**Overview of effective hole mass and mean nearest-neighbour distance in crystals that contain chlorine**

Below are the effective hole mass and mean nearest-neighbour distance of 9 crystals that contain chlorine. All values come from r2SCAN calculations run in VASP 6.6.1.

\begin{tabular}{lrrr}
\hline
crystal & structure & hole mass (mₑ) & mean nearest-neighbour distance (Å) \\
\hline
Cs2NaSbCl6 & Fm-3m & 2.21 & 2.887 \\
Bi4Se4ICl3 & Pm & 2.02 & 2.827 \\
Na3BrCl2 & P-6m2 & 1.12 & 2.836 \\
CaCl2 & rutile & 2.14 & 2.744 \\
K2BrCl & C2/m & 1.75 & 3.194 \\
CsRbAl2Cl6 & F-43m & 0.99 & 2.667 \\
CsNaCl2 & Cmcm & 1.54 & 2.912 \\
VPb2Se2ClO8 & P2\_1 & 3.64 & 1.905 \\
CsGeBrCl2 & Cm & 0.22 & 2.705 \\
\hline
\end{tabular}

Of the crystals in the table, VPb2Se2ClO8 has the largest effective hole mass, at 3.64 mₑ, and CsGeBrCl2 has the smallest effective hole mass, at 0.22 mₑ. Sorting by effective hole mass does not produce any recognizable order in the mean nearest-neighbour distance. Crystals that contain bromine, 3 in total, average 1.03 mₑ in effective hole mass, compared with 2.09 mₑ for the remaining ones.